## Calculated electron affinity, ionisation energy and layer spacing of sheets that contain sulfur

The table lists electron affinity, ionisation energy and layer spacing for 12 sheets that contain sulfur. All values were obtained from rev-vdW-DF2 calculations in VASP.

```
crystal	form	electron affinity (eV)	ionisation energy (eV)	layer spacing (Å)
HfSn2S6	2 layers	5.85	6.7	5.91
Bi2S3	parallel, S over Bi	5.50	6.4	9.50
SnS2	4 layers	5.49	6.8	5.87
PdPt3S8	2 layers	5.47	6.1	5.49
ZrSeS	2 layers	5.44	6.0	6.00
InS	3 layers	5.09	6.2	8.16
ZrS3	2 layers	5.06	6.1	8.93
CoPS3	2 layers	5.00	5.1	5.95
PtSnSe2S2	2 layers	4.96	5.6	5.55
Pt2SnSe4S2	2 layers	4.75	5.9	5.80
GaS	2 layers	4.16	6.1	7.74
GeS	5 layers	3.83	5.1	5.27
```

Where the electron affinity is larger, the ionisation energy is usually higher too. An exception is CoPS3, whose electron affinity of 5.00 eV exceeds that of GaS (4.16 eV), yet whose ionisation energy (5.1 eV) is lower than that of GaS (6.1 eV).